Each row is one of 15 crystals that contain palladium, with its calculated mean nearest-neighbour distance and maximum zone-centre phonon frequency without LO shift. The method was PET-OMat-S, and the program was UPET.

| crystal | mean nearest-neighbour distance (Å) | max. phonon at Γ, no LO shift (cm⁻¹) |
|---|---|---|
| Fe4Pd3 (R-3m) | 2.56 | 233 |
| MnFe2Ni5Pd4 (Pmmm) | 2.57 | 251 |
| PdS (NiAs type) | 2.54 | 207 |
| PdRuSi4 (P4/mmm) | 2.46 | 340 |
| AuPdBi8 (C222) | 2.97 | 103 |
| NiCuPdSn (Pmm2) | 2.69 | 217 |
| Co3Pd2 (R-3m) | 2.55 | 277 |
| Pd2Ir7 (P-31m) | 2.71 | 197 |
| Fe2Pd5Pt (P4/mmm) | 2.74 | 208 |
| Pd2SiGe (Pm) | 2.49 | 331 |
| MnNiPdPt (Pmmm) | 2.68 | 233 |
| MnPd6O8 (Fm-3m) | 2.13 | 478 |
| Pd4BC (I422) | 2.33 | 225 |
| Pd4Pt2SiGe2 (Pm) | 2.51 | 323 |
| Mn4Fe3Pd3Pt2 (P2/m) | 2.67 | 241 |

Where the mean nearest-neighbour distance is larger, the maximum zone-centre phonon frequency without LO shift is mostly lower. Co3Pd2 breaks the tendency. With 2.55 Å, its mean nearest-neighbour distance is larger than the 2.33 Å of Pd4BC. Its maximum zone-centre phonon frequency without LO shift of 277 cm⁻¹ is higher than the 225 cm⁻¹ of Pd4BC. Compare also MnNiPdPt and PdS. MnNiPdPt has the larger mean nearest-neighbour distance: 2.68 Å, while PdS has 2.54 Å. Its maximum zone-centre phonon frequency without LO shift is nevertheless higher: 233 cm⁻¹, while PdS has 207 cm⁻¹. Averaged over the 3 crystals that contain silicon, the maximum zone-centre phonon frequency without LO shift is 331 cm⁻¹. Over all other crystals it is 239 cm⁻¹. The maximum zone-centre phonon frequency without LO shift of MnPd6O8 is the highest here, at 478 cm⁻¹. That of AuPdBi8 is the lowest, at 103 cm⁻¹.